On the electronic permittivity, formation energy, band gap and mean nearest-neighbour distance of crystals of space group R32 that contain oxygen

The electronic permittivity, formation energy, band gap and mean nearest-neighbour distance of 6 crystals of space group R32 that contain oxygen were calculated with PBEsol by means of VASP 6.6.1. The values are reported in the table below.

| crystal | electronic relative permittivity | formation energy (eV/atom) | band gap (eV) | mean nearest-neighbour distance (Å) |
|---|---|---|---|---|
| AlGaO3 | 3.8 | -2.54 | 4.011 | 1.90 |
| YAl2GaO6 | 4.3 | -2.88 | 2.669 | 1.90 |
| MgGeO3 | 3.8 | -2.21 | 2.977 | 1.93 |
| MgTiO3 | 5.3 | -3.02 | 2.760 | 1.97 |
| LaAl2InO6 | 4.8 | -2.85 | 1.852 | 1.97 |
| CdTiO3 | 6.5 | -2.28 | 1.872 | 2.01 |

Of all entries, the band gap of AlGaO3 is the largest, with 4.011 eV. The band gap of LaAl2InO6 is the smallest, with 1.852 eV. Crystals with a higher electronic permittivity tend to have a smaller band gap. An exception is provided by MgTiO3 and YAl2GaO6. The electronic permittivity is higher for MgTiO3, at 5.3 compared with 4.3, yet the band gap of MgTiO3 is larger, at 2.760 eV compared with 2.669 eV.